## Lattice parameter a and Fermi velocity for a set of crystals of space group P3m1 that contain carbon

For 11 crystals of space group P3m1 that contain carbon, the lattice parameter a and Fermi velocity were calculated with PBE, using CP2K, and are given below.

| crystal | a (Å) | mean Fermi velocity (×10⁵ m/s) |
|---|---|---|
| GeSnPbC | 3.522 | 6.285 |
| MoGeSnC | 3.515 | 4.026 |
| TaGeSnC | 3.385 | 4.229 |
| WSnC2 | 3.378 | 5.423 |
| WGeC2 | 3.201 | 5.374 |
| HfTaC | 3.179 | 2.907 |
| TiTaC | 3.079 | 2.634 |
| TaVC | 3.020 | 2.585 |
| WMoGeC | 3.016 | 4.291 |
| TaVCN | 2.909 | 2.868 |
| VWMoC | 2.833 | 2.593 |

Where the lattice parameter a was larger, the Fermi velocity was usually higher too. One counterexample was MoGeSnC, whose lattice parameter a of 3.515 Å was larger than that of WGeC2, at 3.201 Å. Its Fermi velocity, 4.026 ×10⁵ m/s, was nevertheless lower than the 5.374 ×10⁵ m/s found for WGeC2.